Calculated mean nearest-neighbour distance and band gap of crystals that contain sulfur

We calculated the mean nearest-neighbour distance and band gap of 7 crystals that contain sulfur with PBEsol, using GPAW, and collected the results in this table.

| crystal | structure | mean nearest-neighbour distance (Å) | band gap (eV) |
|---|---|---|---|
| CaW2PbS6 | P4/mmm | 2.514 | 0.000 |
| TaNbS5 | I4mm | 2.312 | 0.000 |
| Hg2SeS | P3m1 | 2.580 | 0.000 |
| YGaH2S2 | Pmm2 | 2.166 | 0.000 |
| ZnCuAgSnS4 | I-4 | 2.329 | 0.000 |
| NaVS3 | R3c | 2.273 | 0.281 |
| Ag2GePbS4 | Fmm2 | 2.376 | 0.807 |

There is no clear connection between the band gap and the mean nearest-neighbour distance for these crystals. The largest mean nearest-neighbour distance in the table belongs to Hg2SeS, at 2.580 Å, and the smallest mean nearest-neighbour distance belongs to YGaH2S2, at 2.166 Å. Band gaps calculated with PBEsol are usually smaller than measured ones.